Here we look at 6 crystals that contain oxygen. For each one, the table gives the mean nearest-neighbour distance, maximum zone-centre phonon frequency without LO shift, minimum optical phonon frequency and band gap as calculated with WC using SIESTA.

| crystal | structure | mean nearest-neighbour distance (Å) | max. phonon at Γ, no LO shift (cm⁻¹) | min. optical phonon at Γ (cm⁻¹) | band gap (eV) |
|---|---|---|---|---|---|
| TaAlO4 | Cmmm | 1.94 | 845.2 | 102.52 | 1.772 |
| ZrTiSn2O6 | P4/mmm | 2.13 | 761.4 | -209.60 | 1.155 |
| HfO2 | P4_2/nmc | 2.07 | 669.0 | 89.14 | 4.549 |
| SnPbO3 | P4mm | 2.15 | 641.9 | -34.61 | 0.740 |
| PtSO | P4/nmm | 2.28 | 423.8 | -345.22 | 0.000 |
| GaCuSeO | R3m | 2.13 | 366.7 | -54.98 | 0.000 |

One trend stands out: when the maximum zone-centre phonon frequency without LO shift is higher, the band gap is in most cases larger too. Exceptions do occur, such as TaAlO4 compared with HfO2. With 845.2 cm⁻¹ against 669.0 cm⁻¹, TaAlO4 has the higher maximum zone-centre phonon frequency without LO shift, but its band gap (1.772 eV) is smaller than that of HfO2 (4.549 eV). Here is a simple rule for reading the table: a negative phonon frequency is really an imaginary one. If such a value appears, the structure is not stable in this form.